# Calculated band gap and effective electron mass of single layers

The band gap and effective electron mass of the 6 single layers in the following table are calculated values, obtained with PBEsol+D3(BJ) as implemented in SIESTA 5.4.2.

| crystal | band gap (eV) | electron mass (mₑ) |
|---|---|---|
| MgCdH4O4 | 2.894 | 0.458 |
| In4TeSe2S | 1.559 | 0.198 |
| CdH2O2 | 2.450 | 0.401 |
| ZnH2O2 | 2.780 | 0.480 |
| CaH2O2 | 4.234 | 0.627 |
| MgH2O2 | 3.910 | 0.623 |

In general, a larger effective electron mass goes along with a larger band gap in this set. This is not without exceptions. ZnH2O2, whose effective electron mass of 0.480 mₑ is larger than that of MgCdH4O4 (0.458 mₑ), has a band gap of 2.780 eV, which is smaller than the 2.894 eV of MgCdH4O4. At one end of the range stands CaH2O2, whose effective electron mass of 0.627 mₑ is the largest in the table, and at the other end In4TeSe2S, with 0.198 mₑ.